Calculations with PBE in CP2K 2026.2 gave the mean nearest-neighbour distance and formation energy listed here for 13 crystals that contain tantalum. No calculation is needed for the mean atomic mass, which follows from the formula.

| crystal | mean atomic mass (u) | mean nearest-neighbour distance (Å) | formation energy (eV/atom) |
|---|---|---|---|
| Ta2Co (I4/mcm) | 140 | 2.570 | -0.252 |
| YTaGe2 (Pmc2_1) | 104 | 2.717 | -0.376 |
| TaWC2 (Imm2) | 97 | 2.200 | -0.255 |
| Ta2Si2Ge3C (Cmm2) | 81 | 2.288 | 0.230 |
| Ti2Ta2CN (Cmm2) | 81 | 2.108 | -0.913 |
| Ti2Ta2Si3Ge (Pmm2) | 77 | 2.574 | -0.363 |
| SrTa2PbO6 (P4/mmm) | 75 | 2.190 | -2.523 |
| HfTiTaNbN4 (P2) | 70 | 2.174 | -1.464 |
| TaNb4C5 (C2/m) | 61 | 2.220 | -0.635 |
| LaZrTaO6 (P312) | 56 | 2.060 | -3.291 |
| TaNbO4 (P-42_1m) | 56 | 1.987 | -2.573 |
| NaLiTa2O6 (R3) | 49 | 1.983 | -2.742 |
| ScTaO4 (I-4m2) | 48 | 1.991 | -3.261 |

The highest formation energy in the table belongs to Ta2Si2Ge3C, at 0.230 eV/atom, and the lowest to LaZrTaO6, at -3.291 eV/atom. Where the formation energy is higher, the mean atomic mass is mostly higher too. Compare Ta2Si2Ge3C and YTaGe2: the formation energy is 0.230 eV/atom for Ta2Si2Ge3C and -0.376 eV/atom for YTaGe2, while the mean atomic mass is 81 u and 104 u. So the crystal with the higher formation energy here has the lower mean atomic mass. The mean formation energy is -2.878 eV/atom for the 5 crystals that contain oxygen and -0.503 eV/atom for the others.

Some of these crystals exist only on paper. Calculations like these do not show whether they can be made.